For 6 crystals of space group Pmmn that contain platinum, the lattice parameter b, mean nearest-neighbour distance and density were calculated with PET-OMat-S in UPET and are given below. The mean atomic mass follows directly from the composition and is not a calculated quantity.

```
crystal   b (Å)  mean nearest-neighbour distance (Å)  mean atomic mass (u)  density (g/cm³)
TaPt3    5.6008                               2.7958                 191.5             20.0
CuPt     3.8153                               2.5974                 129.3             15.4
AgPt     4.7417                               2.7957                 151.5             15.2
GaPt2Bi  5.5863                               2.6444                 167.2             13.6
NiPtGe   3.7383                               2.3882                 108.8             12.7
InPtSn   4.6119                               2.7976                 142.9             10.4
```

Every crystal holds the same position in the mean atomic mass ranking as in the lattice parameter b ranking. The largest lattice parameter b belongs to TaPt3 and the smallest lattice parameter b to NiPtGe.